**Distance to the site's neighbours and change in volume per atom of point defects in crystals that contain tellurium**

For 10 point defects in crystals that contain tellurium, the distance to the site's neighbours and change in volume per atom were calculated with PBEsol, using GPAW 26.7.0. The values are given in the table below.

\begin{tabular}{lrrrr}
\hline
crystal & crystal structure & defect & mean distance to neighbours (Å) & change in volume (\%) \\
\hline
PbTe & rock salt & Ir-doped, cell of 32 atoms & 2.711 & -2.2 \\
CdCu2SnTe4 & I-42m & 25\% S & 2.399 & -8.0 \\
CdHgTeS & R3m & I-doped, cell of 28 atoms & 3.112 & 3.7 \\
MgCd2Hg3Te6 & P3m1 & 11.1\% Au & 2.707 & -1.1 \\
Hg4Te3S & P-43m & As-doped, cell of 32 atoms & 2.573 & -1.6 \\
LiGaTe2 & R3m & Sn-doped, cell of 28 atoms & 2.931 & 2.1 \\
Li3TlTe3 & Pm-3m & Sn-doped, cell of 28 atoms & 2.893 & -0.4 \\
In2TeC & R3m & Bi-doped, cell of 28 atoms & 2.876 & -0.1 \\
Cd6TeS5 & P3m1 & 4.17\% Li & 2.451 & -1.0 \\
Ge4SnTe4Se & Cm & P-doped, cell of 30 atoms & 2.676 & -3.1 \\
\hline
\end{tabular}

- The largest distance to the site's neighbours in the table is found for I-doped CdHgTeS (3.112 Å), the smallest for CdCu2SnTe4 with 25% S (2.399 Å).
- For most entries, a larger change in volume per atom is accompanied by a larger distance to the site's neighbours.
- Cd6TeS5 with 4.17% Li and Ir-doped PbTe run against this tendency. Although Cd6TeS5 with 4.17% Li has the larger change in volume per atom (-1.0 %, compared with -2.2 % for Ir-doped PbTe), its distance to the site's neighbours of 2.451 Å is smaller than the 2.711 Å of Ir-doped PbTe.